### Comparing point defects in crystals that contain potassium by maximum atomic spin moment and maximum shift of a host atom

Each of the 16 point defects in crystals that contain potassium in this table comes with its maximum atomic spin moment and maximum shift of a host atom, as calculated with r2SCAN in the unnamed code.

```
crystal    crystal structure                                                              defect  max. spin moment of an atom (μB)  max. shift of a host atom (Å)
KNbO3                   P4mm                                         K vacancy, cell of 29 atoms                              0.11                           0.06
KMgF3       cubic perovskite                                         K vacancy, cell of 39 atoms                              0.04                           0.07
K2SiF6                 Fm-3m                                         K vacancy, cell of 35 atoms                              0.04                           0.08
KZnF3       cubic perovskite                                         K vacancy, cell of 34 atoms                              0.06                           0.09
K3NbO8                 I-42m                          K vacancy (12-fold site), cell of 23 atoms                              0.09                           0.10
KCl                     Immm  K vacancy, −1% biaxial strain in the (110) plane, cell of 31 atoms                              0.12                           0.12
K2PtCl4               P4/mmm                                        Cl vacancy, cell of 27 atoms                              0.47                           0.16
K2NbSbO6                Pmm2                                        Sb vacancy, cell of 39 atoms                              0.73                           0.17
K2O             antifluorite                                         K vacancy, cell of 47 atoms                              0.10                           0.26
K2GeAs2                 Ibam                                        As vacancy, cell of 29 atoms                              0.13                           0.31
KBe2BO3F2                R32                                        Be vacancy, cell of 35 atoms                              0.42                           0.36
K2RhF6                 P-3m1                                    H interstitial, cell of 28 atoms                              0.50                           0.37
KBi2SbO6                  R3                                         K vacancy, cell of 39 atoms                              0.14                           0.39
KFeSe2                  C2/c                                        Fe vacancy, cell of 31 atoms                              3.35                           0.70
KLiTa2O6                  R3                          Ta vacancy (site 1 of 2), cell of 29 atoms                              1.02                           0.92
K2WO4                   C2/m                                         W vacancy, cell of 27 atoms                              1.43                           1.25
```

The maximum atomic spin moment generally follows the maximum shift of a host atom. Crystals with a larger maximum shift of a host atom mostly show a larger maximum atomic spin moment, even if not all of them do. The trend does not hold for the K vacancy in KBi2SbO6 and the Sb vacancy in K2NbSbO6. With 0.39 Å against 0.17 Å, the K vacancy in KBi2SbO6 is the one whose maximum shift of a host atom is larger, but its maximum atomic spin moment is smaller (0.14 μB against 0.73 μB).